**Minimum direct gap and ionisation energy for a set of films that contain aluminium**

The minimum direct gap and ionisation energy were calculated for 13 films that contain aluminium. The method is r2SCAN+D3(BJ). The program is VASP. The geometries used here were relaxed with another method, PBEsol.

```
crystal          crystal structure                     film  minimum direct gap (eV)  ionisation energy (eV)
Al3GaSb4(11-20)                R3m                   10.9 Å                      1.2                   4.970
AlN(10-10)                wurtzite                    8.1 Å                      3.1                   5.870
AlAs(11-20)               wurtzite                    8.0 Å                      2.0                   5.812
AlP(110)               zinc blende                    3.9 Å                      2.8                   6.300
Al4C3(11-20)                  R-3m                    8.3 Å                      1.4                   4.902
Al2O3(0001)                      –   9 Å, Al at the surface                      5.7                   7.034
Al2SbP(11-20)                 P3m1                    8.2 Å                      1.5                   5.331
Al2BAs2P(010)                    –   11 Å, P at the surface                      1.1                   4.895
Al6As5P(010)                    Cm                   18.0 Å                      1.8                   5.689
Al2CS(11-20)                  P3m1                    8.6 Å                      1.7                   4.836
Al2Ga2InP5(100)              I-4m2                    5.9 Å                      0.8                   5.464
Al3As2P(11-20)                P3m1                    4.0 Å                      2.5                   6.024
Al7Sb2As5(110)                   –  14 Å, Sb at the surface                      1.2                   4.957
```

The ionisation energy ranges from 4.836 eV for Al2CS(11-20) to 7.034 eV for Al2O3(0001). The minimum direct gap and the ionisation energy tend to rise together. A larger minimum direct gap mostly goes with a higher ionisation energy.

The tendency does not hold for Al2CS(11-20) and Al2Ga2InP5(100). The minimum direct gap of Al2CS(11-20) is larger (1.7 eV, against 0.8 eV for Al2Ga2InP5(100)). Its ionisation energy is lower (4.836 eV, against 5.464 eV). The 3 crystals that contain antimony have a mean ionisation energy of 5.086 eV. The others have a mean of 5.683 eV.